For this comparison I took 7 crystals that contain nitrogen and calculated their minimum direct gap, effective hole mass and density with PBE, using VASP. Unlike the other values, the mean atomic mass comes straight from the chemical formula.

| crystal | minimum direct gap (eV) | hole mass (mₑ) | mean atomic mass (u) | density (g/cm³) |
|---|---|---|---|---|
| Al6P5N (C222) | 1.22 | 0.7 | 27.6 | 2.45 |
| Sc3Al2N5 (Immm) | 1.06 | 0.4 | 25.9 | 4.12 |
| YAlN2 (P-6m2) | 0.32 | 0.2 | 36.0 | 4.22 |
| HfTiSi2N4O2 (P1) | 2.47 | 1.4 | 37.1 | 4.44 |
| YSc6GaN8 (C2/m) | 0.32 | 0.4 | 33.8 | 4.76 |
| GaN (wurtzite) | 1.71 | 0.4 | 41.9 | 5.91 |
| Zr5SnN8 (R-3m) | 1.37 | 0.6 | 49.1 | 5.92 |

Crystals with a larger effective hole mass mostly turn out to have a larger minimum direct gap as well. The tendency does not hold for Al6P5N compared with GaN. Although the effective hole mass of Al6P5N is larger (0.7 mₑ against 0.4 mₑ), its minimum direct gap, 1.22 eV, is smaller than the 1.71 eV of GaN.